Results for single layers: effective electron mass and minimum direct gap

Calculations with vdW-DF-C09 in SIESTA 5.4.2 yield the effective electron mass and minimum direct gap for 7 single layers. These values make up the table.

```
crystal  electron mass (mₑ)  minimum direct gap (eV)
PtO2                   1.35                    2.151
TiSeS                  0.83                    0.418
In2SbI                 0.67                    1.147
In2SbBr                0.36                    1.353
In2SbCl                0.28                    1.317
InS                    0.24                    2.105
In2SbF                 0.05                    0.727
```

The minimum direct gap ranges from 0.418 eV for TiSeS to 2.151 eV for PtO2. Within this set, knowing the minimum direct gap of a crystal says little about its effective electron mass.